For 10 crystals of space group Amm2, the table reports the formation energy and volume per atom, computed at the PET-OMat-S level in UPET 0.3.1.

```
crystal      formation energy (eV/atom)  volume per atom (Å³)
Mg6PdSb                           −0.21                21.317
CrCoB2                            −0.37                 8.162
PdPt5Ge3                          −0.38                15.795
Th2FeReB8                         −0.53                10.830
Fe5Co3NiPt                        −0.03                11.818
TaNbS5                            −0.60                24.969
Ga8As5P3                          −0.36                22.655
Ti3CoPd2Ge3                       −0.64                15.172
Nb2WCN2                           −0.74                10.962
Ni3PdIr2Si3                       −0.56                12.526
```

Of the crystals listed, TaNbS5 has the largest volume per atom (24.969 Å³) and CrCoB2 the smallest (8.162 Å³). In this table, the formation energy and the volume per atom show no clear relation. The 3 crystals that contain cobalt have a mean volume per atom of 11.717 Å³, compared with 17.008 Å³ for the others.